Maximum atomic spin moment and maximum gap near the Fermi level of point defects in crystals that contain zirconium

For 7 point defects in crystals that contain zirconium, this entry gives maximum atomic spin moment and maximum gap near the Fermi level as obtained from LDA calculations in Quantum ESPRESSO. The crystal structures had been relaxed with PBEsol before these calculations.

| crystal | crystal structure | defect | max. spin moment of an atom (μB) | max. gap near the Fermi level (eV) |
|---|---|---|---|---|
| Zr3HfO8 | Amm2 | Zr vacancy (site 1 of 2), cell of 23 atoms | 0.0 | 3.56 |
| ZrHf3O8 | Pmm2 | Nb-doped, cell of 24 atoms | 0.4 | 3.52 |
| ZrO2 | P2_1/c | Rh-doped, cell of 24 atoms | 0.4 | 1.63 |
| ZrTiSi2O8 | Pm | 6.25% N | 0.5 | 2.79 |
| ZrHfO4 | P2_1 | 6.25% N | 0.6 | 2.57 |
| Zr2HfSiO8 | I-4 | Zr vacancy (4-fold site), cell of 23 atoms | 0.6 | 3.74 |
| Mg2ZrO4 | Imma | Zr vacancy, cell of 27 atoms | 0.6 | 3.24 |

Of the crystals listed, the Zr vacancy in Zr2HfSiO8 has the largest maximum gap near the Fermi level, 3.74 eV, and Rh-doped ZrO2 the smallest, 1.63 eV. No clear relation between maximum gap near the Fermi level and maximum atomic spin moment appears in this table. Averaged over the 4 crystals that contain hafnium, the maximum gap near the Fermi level is 3.35 eV, against 2.55 eV for the rest. Close in maximum gap near the Fermi level at 3.56 eV and 3.52 eV, the Zr vacancy in Zr3HfO8 and Nb-doped ZrHf3O8 stand well apart in maximum atomic spin moment, at 0.0 μB and 0.4 μB.